Survey of density and formation energy in crystals that contain zirconium

This table collects the density and formation energy of 12 crystals that contain zirconium. The values come from PBEsol calculations carried out in GPAW 26.7.0.

```
crystal    structure  density (g/cm³)  formation energy (eV/atom)
ZrW4C5         P-6m2             13.7                     -0.1977
ZrVN2          P-6m2              7.0                     -1.3989
Zr2Co2SbP        R3m              7.6                     -0.9133
ZrTi3V2N6       Pmm2              6.1                     -1.6097
CeZrNi4        F-43m              9.1                     -0.3525
Zr3Ti2Si3   P6_3/mcm              5.5                     -0.9224
Zr3AlC2     P6_3/mmc              5.8                     -0.8227
ZrAgGe        I4/mmm              8.4                     -0.5671
Zr5Sn3      P6_3/mcm              7.7                     -0.6520
Ba2ZrSnO6      Fm-3m              6.8                     -2.8710
Zr2SiGe3          Cm              6.8                     -0.7121
ZrTiO4         F-43m              2.1                     -3.0927
```

At the two ends of the range in formation energy stand ZrW4C5, with -0.1977 eV/atom, and ZrTiO4, with -3.0927 eV/atom. The density and the formation energy broadly increase together across the table. ZrVN2 and Zr3AlC2 depart from this. ZrVN2 has the higher density (7.0 g/cm³ against 5.8 g/cm³), yet its formation energy is lower (-1.3989 eV/atom against -0.8227 eV/atom). For the 3 entries that contain titanium, the mean formation energy comes to -1.8749 eV/atom. For the rest it is -0.9430 eV/atom.